**Calculated effective hole mass, density and effective electron mass of crystals of space group C2/m**

For 9 crystals of space group C2/m, effective hole mass, density and effective electron mass were computed. The method was optB88-vdW, and the program was CP2K 2026.2. The table shows the results. No calculation is needed for the mean atomic mass. The formula gives it.

```
crystal      hole mass (mₑ)  density (g/cm³)  electron mass (mₑ)  mean atomic mass (u)
SnPSe3                  0.4              4.4               0.199                  77.3
InSe                    0.3              5.7               0.214                  96.9
GaSe                    0.3              4.7               0.248                  74.3
PtSnS4                  0.5              5.7               0.416                  73.7
AlSe                    0.4              3.3               0.440                  53.0
Lu2Si2O7                2.7              6.2               0.481                  47.1
Zr2PtSnS8               0.6              4.7               0.603                  62.7
AlCl3                   1.5              2.5               1.163                  33.3
Ti3Br4Cl2F6             1.4              3.0               1.465                  43.2
```

Ti3Br4Cl2F6 has the largest effective electron mass in the table, 1.465 mₑ. The smallest effective electron mass belongs to SnPSe3, with 0.199 mₑ. A higher mean atomic mass mostly goes with a smaller effective electron mass. InSe and SnPSe3 break the trend. The mean atomic mass is higher for InSe (96.9 u) than for SnPSe3 (77.3 u). The effective electron mass is larger for InSe (0.214 mₑ) than for SnPSe3 (0.199 mₑ). For the 4 crystals that contain selenium, the effective electron mass averages 0.275 mₑ. For the remaining crystals it averages 0.826 mₑ. The series AlSe 0.440 mₑ, GaSe 0.248 mₑ, InSe 0.214 mₑ replaces one element by the next one down its group. The effective electron mass decreases at each step.